**Band gaps in crystals that contain tellurium from calculations**

I calculated the band gaps of 10 crystals that contain tellurium with PBE. The program used was ABINIT. The results are collected in the table. Before these calculations, all structures were relaxed with rev-vdW-DF2. The mean atomic mass follows from the formula alone. No calculation was needed for it. These results do not prove that the crystals can be made. Some of the crystals exist only on paper.

| crystal | structure | mean atomic mass (u) | band gap (eV) |
|---|---|---|---|
| HfWMo2Te7Se | Pm | 127.2 | 0.00 |
| TaMoTeSe3 | P3m1 | 106.9 | 0.00 |
| ScInGe2Te5 | P3m1 | 104.8 | 0.00 |
| ReMoTe4 | P-6m2 | 132.1 | 0.00 |
| Ge2Sb2Te5 | P-3m1 | 114.1 | 0.25 |
| Mo2Te3Se | P3m1 | 108.9 | 0.59 |
| Sc2Ge2Te5 | P-3m1 | 97.0 | 0.62 |
| W2Mo2Te7S | Pm | 123.7 | 0.64 |
| W2Mo2Te7Se | Pm | 127.6 | 0.70 |
| WMoTeSe3 | P3m1 | 107.4 | 0.72 |

Knowing the mean atomic mass of a crystal in this table does not help much to guess its band gap. The mean atomic mass of TaMoTeSe3 (106.9 u) is almost equal to that of WMoTeSe3 (107.4 u). Yet the band gap differs clearly, with 0.00 eV for TaMoTeSe3 and 0.72 eV for WMoTeSe3.